The table lists density of states near the Fermi level, density and volume per atom for 7 crystals with the cubic Laves structure, calculated with SCAN in VASP. The mean atomic mass is not a calculated result. It follows from the formula.

| crystal | mean atomic mass (u) | DOS within 0.2 eV of the Fermi level (states/eV per atom) | density (g/cm³) | volume per atom (Å³) |
|---|---|---|---|---|
| CaAl2 | 31.3 | 0.43 | 2.5 | 21.146 |
| CaPd2 | 84.3 | 0.52 | 7.5 | 18.545 |
| LaAl2 | 64.3 | 0.57 | 4.8 | 22.320 |
| LaRu2 | 113.7 | 1.17 | 10.1 | 18.649 |
| LaMg2 | 62.5 | 0.80 | 3.7 | 27.891 |
| NbW2 | 153.5 | 1.06 | 14.9 | 17.139 |
| CaPt2 | 143.4 | 0.67 | 13.3 | 17.954 |

LaMg2 has the largest volume per atom in the table, 27.891 Å³, and NbW2 the smallest, 17.139 Å³. Crystals with a larger volume per atom mostly have a lower density. LaAl2 and CaAl2 go against this: LaAl2 has the larger volume per atom (22.320 Å³ against 21.146 Å³), yet its density is higher, 4.8 g/cm³ against 2.5 g/cm³. Although the atoms of LaAl2 take up more room than those of CaAl2, LaAl2 is denser. Its atoms are heavier on average, at 64.3 u against 31.3 u, and this is enough to explain the difference, since density is mean atomic mass divided by volume per atom. For the remaining entries the mean volume per atom is 18.696 Å³, against 22.953 Å³ for the 3 that contain lanthanum.